Density and lattice parameter a for a set of crystals of space group R-3 that contain copper

Below are density and lattice parameter a for 9 crystals of space group R-3 that contain copper, as obtained from calculations with PBEsol in GPAW.

```
crystal,density (g/cm³),a (Å)
CuSnF6,4.59,5.17
CuSnO3,6.79,5.30
ScCu3Se3,6.27,6.76
TaAl10Cu,4.51,4.99
InCu6AuS4,7.09,5.73
ZrCu2WO6,7.42,5.20
Cu2WSnO6,8.00,5.21
Al6Cu,3.46,7.43
HfCu2WO6,8.76,5.20
```

Lattice parameter a and density show no consistent connection in these data. The lattice parameter a of CuSnF6 (5.17 Å) is close to that of ZrCu2WO6 (5.20 Å), while their densities are 4.59 g/cm³ and 7.42 g/cm³.